Change in volume per atom and distance to the site's neighbours in a set of point defects in crystals that contain germanium

The change in volume per atom and distance to the site's neighbours shown for the following 9 point defects in crystals that contain germanium were obtained by calculation, with MACE-MPA-0 as the method and MACE as the code.

```
crystal     crystal structure                      defect  change in volume (%)  mean distance to neighbours (Å)
Ge3C                    P-4m2                    4.17% Ga                   0.0                             2.12
TiTaSi2Ge2                 C2  Nb-doped, cell of 36 atoms                   0.1                             2.91
Ge7Pb                    P3m1  Al-doped, cell of 32 atoms                   0.3                             2.51
Si2GeSnO8                Cmm2                     6.25% H                   1.2                             1.96
Ge3N4                   Fd-3m   O-doped, cell of 28 atoms                   1.6                             2.08
GeO2                   P3_121                    2.08% Se                   1.8                             2.32
Si3Ge                    Pmm2                    11.1% Ga                   1.9                             2.42
SiGeN2O                    Cm                     8.33% S                   3.1                             2.20
GeC               zinc blende                     12.5% P                   7.1                             2.23
```

Across these entries, the distance to the site's neighbours and the change in volume per atom vary without an evident pattern between them. Among these crystals, Nb-doped TiTaSi2Ge2 has the largest distance to the site's neighbours (2.91 Å) and Si2GeSnO8 with 6.25% H the smallest (1.96 Å).